Here 11 zirconium-doped crystals are set side by side by their substitution energy, change in volume per atom and distance to the site's neighbours. Every value was computed with PET-OMat-S using UPET.

```
crystal    crystal structure                      defect  substitution energy (eV)  change in volume (%)  mean distance to neighbours (Å)
In2O3                   R-3c  Zr-doped, cell of 30 atoms                    −4.460                  0.61                            2.146
TiSnS4                  Imma  Zr-doped, cell of 36 atoms                    −3.593                 −0.14                            2.569
CrH2                fluorite  Zr-doped, cell of 24 atoms                    −1.576                  6.24                            2.040
HfNbCN                   R3m  Zr-doped, cell of 28 atoms                    −1.308                  0.88                            2.289
La2TiBiO6                 R3  Zr-doped, cell of 40 atoms                    −0.955                  0.94                            2.044
Y3Sc4N7                  R3m  Zr-doped, cell of 42 atoms                    −0.875                 −1.05                            2.280
Nb2PC               P6_3/mmc  Zr-doped, cell of 32 atoms                    −0.808                  0.74                            2.292
Hf4TiN5               I4/mmm  Zr-doped, cell of 50 atoms                     0.034                  0.18                            2.278
TaWMo                   I4mm  Zr-doped, cell of 27 atoms                     0.548                  0.65                            3.005
YCuAsP                P4/nmm  Zr-doped, cell of 32 atoms                     0.687                 −1.37                            2.969
YRu2Si2               I4/mmm  Zr-doped, cell of 25 atoms                     0.751                 −1.36                            3.203
```

Zr-doped CrH2 has the smallest distance to the site's neighbours in the table (2.040 Å), and Zr-doped YRu2Si2 the largest (3.203 Å). There is a general trend linking the two properties. Crystals whose distance to the site's neighbours is larger mostly have a substitution energy that is higher too. The comparison between Zr-doped TiSnS4 and Zr-doped Hf4TiN5 breaks the pattern. The distance to the site's neighbours is 2.569 Å for Zr-doped TiSnS4 and 2.278 Å for Zr-doped Hf4TiN5, but the substitution energy of Zr-doped TiSnS4, −3.593 eV, is lower than the 0.034 eV found for Zr-doped Hf4TiN5. A second exception involves Zr-doped In2O3 and Zr-doped CrH2: Zr-doped In2O3 has the larger distance to the site's neighbours, 2.146 Å against 2.040 Å, yet its substitution energy is lower, at −4.460 eV compared with −1.576 eV for Zr-doped CrH2. Among the 3 entries that contain yttrium, the mean distance to the site's neighbours is 2.817 Å, while for the others it is 2.333 Å. These are neutral defects, and their energies are measured against the pure elements with which atoms are exchanged.